A look at band gap and density in crystals of space group C2/m that contain oxygen

Here are 12 crystals of space group C2/m that contain oxygen, each with its band gap and density. The numbers come from calculations with r2SCAN, run in VASP 6.6.1.

| crystal | band gap (eV) | density (g/cm³) |
|---|---|---|
| HfTi2WO8 | 0.0 | 7.25 |
| ZnCd2O3 | 0.0 | 6.99 |
| NbMoO4 | 0.0 | 6.13 |
| Al3W2MoO12 | 0.0 | 6.80 |
| AlB5O | 0.9 | 2.66 |
| NbCuO3 | 1.3 | 4.95 |
| Hf2SiGeO8 | 2.3 | 7.74 |
| V2Zn2O7 | 2.3 | 4.29 |
| LaTaPb2O6 | 2.3 | 8.86 |
| SiGe3O8 | 3.1 | 5.79 |
| Mg2Si2GeO8 | 4.1 | 3.74 |
| Ba2LaTaO6 | 4.1 | 7.08 |

In this table, the density and the band gap show no clear relation. At the top of the density scale sits LaTaPb2O6, with 8.86 g/cm³. At the bottom sits AlB5O, with 2.66 g/cm³. By density, ZnCd2O3 and Ba2LaTaO6 are close to twins, at 6.99 g/cm³ and 7.08 g/cm³. By band gap, they are clearly apart, at 0.0 eV and 4.1 eV.